Minimum direct gap and electron affinity of films that contain sulfur

Calculations with PBEsol in SIESTA give the minimum direct gap and electron affinity of the 6 films that contain sulfur listed here. The geometries come from an earlier relaxation with LDA.

```
crystal       crystal structure    film  minimum direct gap (eV)  electron affinity (eV)
Au4S3O3(100)                 C2  17.1 Å                    0.275                   5.568
ZrSnS4(110)                Imma   7.6 Å                    0.922                   5.083
Pb2SeS(010)                C2/m   4.2 Å                    1.692                   3.051
MgS(10-10)               P6_3mc   6.9 Å                    3.276                   2.920
MgZn2S3(010)                 Cc   5.7 Å                    2.986                   2.780
Zn3SeS2(100)               Imm2   3.8 Å                    3.304                   2.745
```

On the whole, the crystals whose electron affinity is larger are those whose minimum direct gap is smaller. MgS(10-10) and MgZn2S3(010) go against this tendency. The electron affinity of MgS(10-10) is larger (2.920 eV against 2.780 eV), while its minimum direct gap is larger: 3.276 eV against 2.986 eV. The electron affinity ranges from 2.745 eV for Zn3SeS2(100) to 5.568 eV for Au4S3O3(100).